# Table of change in volume per atom and distance to the site's neighbours for lead-doped crystals that contain selenium

For each of 10 lead-doped crystals that contain selenium, the change in volume per atom and distance to the site's neighbours were calculated with r2SCAN+D3(BJ) in VASP and entered in the table below.

| crystal | crystal structure | defect | change in volume (%) | mean distance to neighbours (Å) |
|---|---|---|---|---|
| PtSe2 | CdI2 type | Pb-doped, cell of 27 atoms | 8.16 | 2.75 |
| ScAlSe3 | P3m1 | Pb-doped, cell of 35 atoms | 3.20 | 2.83 |
| Ga4TeSe2S | P3m1 | Pb-doped, cell of 32 atoms | 2.69 | 2.71 |
| GaIn3Se4 | P3m1 | Pb-doped, cell of 32 atoms | 2.46 | 2.84 |
| GaSe | P-6m2 | Pb-doped, cell of 32 atoms | 2.26 | 2.75 |
| InSe | R3m | Pb-doped, cell of 28 atoms | 1.00 | 2.87 |
| In2TeSe | P6_3mc | Pb-doped, cell of 32 atoms | 0.82 | 2.97 |
| Sb2Te2Se | R3m | Pb-doped, cell of 35 atoms | 0.37 | 3.13 |
| Bi4Se3 | R-3m | Pb-doped, cell of 28 atoms | 0.02 | 3.05 |
| Bi3SbTe3Se3 | Cm | Pb-doped, cell of 30 atoms | -0.81 | 3.13 |

No crystal in the table exceeds Pb-doped PtSe2 in change in volume per atom (8.16 %), and none falls below Pb-doped Bi3SbTe3Se3 (-0.81 %). Sorting the table by distance to the site's neighbours shows the change in volume per atom decreasing for the most part. A departure from this is found for Pb-doped PtSe2 and Pb-doped Ga4TeSe2S. Although the distance to the site's neighbours of Pb-doped PtSe2 is larger (2.75 Å versus 2.71 Å), its change in volume per atom is larger (8.16 % versus 2.69 %).